**Elastic constant C13, longitudinal speed of sound and elastic constant C12 of crystals of space group P4/mmm that contain iridium**

The table below holds calculated values of elastic constant C13, longitudinal speed of sound and elastic constant C12 for 14 crystals of space group P4/mmm that contain iridium. All of them come from PET-OMat-S runs in UPET 0.3.1.

```
crystal  C13 (GPa)  longitudinal speed of sound (km/s)  C12 (GPa)
NiIrSi4        145                                 5.6     103.17
TiAgIr2        179                                 4.9     148.55
TiTaIr2        184                                 4.7     137.38
NiIr           214                                 5.1     176.39
CuIr           187                                 4.4     188.28
Co2NiIr        109                                 4.9      35.28
LaGa5Ir         51                                 4.3      23.78
PdIrSi2        158                                 4.3     164.25
CoIrSi4        155                                 5.8      95.86
MnGa2Ir        109                                 4.2      60.30
FeNiIr2        186                                 5.0     159.50
TiAl5Ir         82                                 6.2      56.65
TaCo2Ir        163                                 5.5     223.49
NiAgIr2        180                                 4.5     196.58
```

Knowing the elastic constant C12 tells us little about the longitudinal speed of sound here. The longitudinal speed of sound peaks at 6.2 km/s for TiAl5Ir and bottoms out at 4.2 km/s for MnGa2Ir.